With r2SCAN+rVV10 in the unnamed plane-wave code, the maximum gap near the Fermi level, distance to the site's neighbours and maximum atomic spin moment were calculated for 10 point defects in crystals that contain aluminium, and the table collects the results.

| crystal | crystal structure | defect | max. gap near the Fermi level (eV) | mean distance to neighbours (Å) | max. spin moment of an atom (μB) |
|---|---|---|---|---|---|
| Al2O3 | R-3c | Hg-doped, cell of 70 atoms | 4.754 | 2.1891 | 0.2 |
| YAlO3 | Pnma | Pb-doped, cell of 40 atoms | 2.703 | 2.2123 | 0.2 |
| LaAlO3 | R-3c | Mo-doped, cell of 40 atoms | 2.433 | 2.0469 | 1.7 |
| LaYAl2O6 | R32 | Pb-doped, cell of 40 atoms | 2.294 | 2.2131 | 0.1 |
| SrAlGaS4 | P4/nbm | Sn-doped, cell of 28 atoms | 2.243 | 2.5402 | 0.2 |
| Zn3Al2Se6 | R3 | Bi-doped, cell of 44 atoms | 1.641 | 2.6454 | 0.2 |
| AlCuO2 | P6_3/mmc | Pt-doped, cell of 32 atoms | 1.266 | 1.9901 | 0.2 |
| ZnAl2O4 | spinel | As-doped, cell of 28 atoms | 1.047 | 2.1182 | 0.3 |
| AlFeO3 | R32 | Mn-doped, cell of 40 atoms | 1.021 | 1.9903 | 3.8 |
| AlIn3N4 | P-43m | Fe-doped, cell of 32 atoms | 0.354 | 1.9794 | 3.6 |

On the whole, the maximum atomic spin moment falls as the distance to the site's neighbours rises, though not in every case. The tendency does not hold for As-doped ZnAl2O4 and Pt-doped AlCuO2: the distance to the site's neighbours of As-doped ZnAl2O4 is larger (2.1182 Å against 1.9901 Å), but its maximum atomic spin moment, 0.3 μB, is larger than that of Pt-doped AlCuO2, 0.2 μB. Also contrary to the tendency, Bi-doped Zn3Al2Se6 has a larger distance to the site's neighbours than Pb-doped LaYAl2O6, 2.6454 Å compared with 2.2131 Å, while its maximum atomic spin moment, at 0.2 μB, is larger than the 0.1 μB found for Pb-doped LaYAl2O6. Pt-doped AlCuO2 and Mn-doped AlFeO3 have nearly the same distance to the site's neighbours, 1.9901 Å and 1.9903 Å, but clearly different values of maximum atomic spin moment, 0.2 μB and 3.8 μB.